Calculations with rSCAN in VASP 6.6.1 supply the maximum atomic spin moments of 18 crystals of three elements, and the table collects the results. Before these calculations, the crystal structures had been relaxed with a different method, namely r2SCAN. The mean atomic mass given in the table is not a result of the calculations but follows directly from the chemical formula.

```json
[
  {"crystal": "Li2CuO2", "structure": "Immm", "max. spin moment of an atom (μB)": 0.6, "mean atomic mass (u)": 21.88},
  {"crystal": "Na2IrO3", "structure": "C2/m", "max. spin moment of an atom (μB)": 0.6, "mean atomic mass (u)": 47.70},
  {"crystal": "VMoO5", "structure": "P4/n", "max. spin moment of an atom (μB)": 1.0, "mean atomic mass (u)": 32.41},
  {"crystal": "Ti3VO8", "structure": "Cmmm", "max. spin moment of an atom (μB)": 1.0, "mean atomic mass (u)": 26.88},
  {"crystal": "HfVO4", "structure": "Pmc2_1", "max. spin moment of an atom (μB)": 1.0, "mean atomic mass (u)": 48.90},
  {"crystal": "Ca2RuO4", "structure": "Cmce", "max. spin moment of an atom (μB)": 1.5, "mean atomic mass (u)": 35.03},
  {"crystal": "CsNiCl3", "structure": "P6_3/mmc", "max. spin moment of an atom (μB)": 1.6, "mean atomic mass (u)": 59.59},
  {"crystal": "Ta2NiO6", "structure": "P4_2/mnm", "max. spin moment of an atom (μB)": 1.7, "mean atomic mass (u)": 57.40},
  {"crystal": "VW3O8", "structure": "Cmmm", "max. spin moment of an atom (μB)": 1.9, "mean atomic mass (u)": 60.87},
  {"crystal": "CdCoO2", "structure": "P4/mmm", "max. spin moment of an atom (μB)": 2.7, "mean atomic mass (u)": 50.84},
  {"crystal": "FeGePb", "structure": "P4/mbm", "max. spin moment of an atom (μB)": 2.7, "mean atomic mass (u)": 111.89},
  {"crystal": "Fe2TeS6", "structure": "P4_2/mnm", "max. spin moment of an atom (μB)": 2.8, "mean atomic mass (u)": 47.96},
  {"crystal": "Na2MnO3", "structure": "C2/m", "max. spin moment of an atom (μB)": 2.9, "mean atomic mass (u)": 24.82},
  {"crystal": "Fe3TeO6", "structure": "R3", "max. spin moment of an atom (μB)": 3.9, "mean atomic mass (u)": 39.11},
  {"crystal": "Mn2Pd5Pt", "structure": "P4/mmm", "max. spin moment of an atom (μB)": 4.1, "mean atomic mass (u)": 104.63},
  {"crystal": "BiFeO3", "structure": "R3m", "max. spin moment of an atom (μB)": 4.1, "mean atomic mass (u)": 62.56},
  {"crystal": "Fe2TeO6", "structure": "P4_2/mnm", "max. spin moment of an atom (μB)": 4.2, "mean atomic mass (u)": 37.25},
  {"crystal": "FePO4", "structure": "Pnma", "max. spin moment of an atom (μB)": 4.2, "mean atomic mass (u)": 25.14}
]
```

Among the crystals in the table, 6 contain iron. Their mean maximum atomic spin moment is 3.6 μB, whereas the mean for the others is 1.7 μB. Knowing the maximum atomic spin moment of a crystal in this table tells us little about its mean atomic mass, since the two are not related in any evident way.